Results for crystals that contain bromine: band gap and formation energy

This table collects calculated band gap and formation energy for 12 crystals that contain bromine, obtained with r2SCAN in GPAW.

```
crystal,structure,band gap (eV),formation energy (eV/atom)
CsLuBr2Cl2,R3m,4.770,-2.23
Cs2BaSnBr2Cl4,I4/mmm,3.575,-2.03
Cs3I2Br,I4/mmm,4.436,-1.97
Ca2BrN,R-3m,2.788,-1.67
Cs3P2BrCl8,C2/m,2.262,-1.41
Cs2AgSbBr6,Fm-3m,1.110,-1.37
Cs3P2Br4Cl5,P1,2.094,-1.35
ZnBe2Br6,C222,4.252,-1.10
LaGaBi2Br3,P4/mmm,0.000,-0.76
RbS3Br,R3m,1.856,-0.44
Cd2AsBr,P-6m2,0.000,-0.37
Cd4CBr4,I4/mmm,0.249,-0.29
```

Averaged over the 6 crystals that contain caesium, the band gap is 3.041 eV, compared with 1.524 eV for the rest. Crystals with a larger band gap mostly have a lower formation energy, though not without exception. ZnBe2Br6 has a larger band gap than Cs3P2BrCl8 (4.252 eV against 2.262 eV), yet its formation energy is higher: −1.10 eV/atom against −1.41 eV/atom.